The band gap on the k-point mesh, formation energy and net spin moment per atom of crystals that contain aluminium

Below are calculated band gap on the k-point mesh, formation energy and net spin moment per atom for 9 crystals that contain aluminium. The calculations used PBE+U and ran in VASP. A gap below 0.1 eV counts as zero.

```
crystal                gap on the k-point mesh (eV)  formation energy (eV/atom)  net moment per atom (μB)
CsAlFeF6 (Imma)                                 4.1                       -3.34                       0.0
Eu2Al3Co14 (R-3m)                               0.0                       -0.05                       0.2
Sr2EuAl2As4 (C2/c)                              1.0                       -0.97                       0.8
RbAlFeF6 (Imma)                                 3.9                       -3.33                       0.0
EuAl2Se4 (Cccm)                                 2.5                       -1.52                       1.0
Gd3Al2Pt2 (Pbcm)                                0.0                       -0.91                       3.3
VAlAg2O4 (Imma)                                 0.5                       -1.76                       0.0
Gd3Al3SiB2 (P6_3/mmc)                           0.0                       -0.36                       0.0
EuAl2NiPt8 (I4_1/amd)                           0.0                       -0.60                       0.6
```

Sort the crystals by formation energy, and the band gap on the k-point mesh mostly falls as you go. Sr2EuAl2As4 and VAlAg2O4 go against the trend. The formation energy is -0.97 eV/atom for Sr2EuAl2As4 and -1.76 eV/atom for VAlAg2O4. But the band gap on the k-point mesh is 1.0 eV for Sr2EuAl2As4 and 0.5 eV for VAlAg2O4, so it is larger for Sr2EuAl2As4.